The minimum optical phonon frequency and Debye temperature of crystals of four elements from calculation

For each of 12 crystals of four elements, the table gives the minimum optical phonon frequency and Debye temperature as calculated with MACE-MPA-0 in MACE 0.3.16.

| crystal | structure | min. optical phonon at Γ (cm⁻¹) | elastic Debye temperature (K) |
|---|---|---|---|
| HfTaNb2Si8 | Imm2 | 83.09 | 481.2 |
| Y2PTe2Se | P-3m1 | 57.86 | 241.8 |
| Ag6SbPTe6 | R3m | 13.07 | 108.7 |
| Ni2Ir3RuSi3 | P3m1 | 38.74 | 250.8 |
| RbRu2BiO6 | P4/mmm | -103.02 | 394.1 |
| TaAg2AsO6 | R-3 | 73.04 | 461.2 |
| Al2Ga6As7N | P3m1 | 29.64 | 288.6 |
| ScIn3Cu4O8 | C2/m | 57.45 | 337.4 |
| CrWMoN3 | P3m1 | 118.17 | 616.6 |
| Sc3Al2GaN6 | Cm | 88.19 | 546.1 |
| FeNi2Ir3Si3 | P3m1 | 37.44 | 262.9 |
| CoPd3Si2Ge2 | Pm | 82.79 | 352.6 |

Of the crystals in the table, CrWMoN3 has the highest minimum optical phonon frequency, at 118.17 cm⁻¹, and RbRu2BiO6 has the lowest minimum optical phonon frequency, at -103.02 cm⁻¹. The minimum optical phonon frequency and the Debye temperature tend to move together in this set: crystals with a higher minimum optical phonon frequency usually have a higher Debye temperature. The tendency does not hold for Y2PTe2Se and RbRu2BiO6. With 57.86 cm⁻¹ against -103.02 cm⁻¹, Y2PTe2Se has the higher minimum optical phonon frequency, but its Debye temperature, 241.8 K, is lower than that of RbRu2BiO6, 394.1 K. The mean minimum optical phonon frequency is 9.16 cm⁻¹ for the 3 crystals that contain oxygen and 61.00 cm⁻¹ for all other crystals in the table. Where the table shows a negative frequency, I read it as an imaginary one. It tells me that the structure, as built, is not stable.